The table lists the change in volume per atom and distance to the site's neighbours of 8 point defects in crystals that contain silicon, which we calculate with PBEsol in the unnamed plane-wave code.

```
crystal   crystal structure                      defect  change in volume (%)  mean distance to neighbours (Å)
CoSi                  P2_13                      25% Sb                34.934                           3.0390
SiC                     R3m                    12.5% Se                13.582                           2.8779
Hf2SiC               Pmn2_1  Sb-doped, cell of 32 atoms                 2.728                           2.9234
Si2N2O               Cmc2_1                    8.33% Sb                 1.849                           2.4378
ZrSiO4             I4_1/amd   Y-doped, cell of 48 atoms                 1.517                           2.3005
Si3Ge4Sn              P-43m  Al-doped, cell of 32 atoms                −1.189                           2.4366
BaSi2             CdI2 type                    5.56% Ta                −1.576                           2.6677
SnSiO4                 Cmmm  Al-doped, cell of 48 atoms                −1.681                           1.9286
```

The distance to the site's neighbours ranges from 1.9286 Å for Al-doped SnSiO4 to 3.0390 Å for CoSi with 25% Sb. In most cases, the crystal with the larger change in volume per atom also has the larger distance to the site's neighbours. Y-doped ZrSiO4 departs from this trend: its change in volume per atom is larger than that of BaSi2 with 5.56% Ta (1.517 % against −1.576 %), yet its distance to the site's neighbours is smaller (2.3005 Å against 2.6677 Å). Averaged over the 3 crystals that contain oxygen, the distance to the site's neighbours is 2.2223 Å, compared with 2.7889 Å for the rest.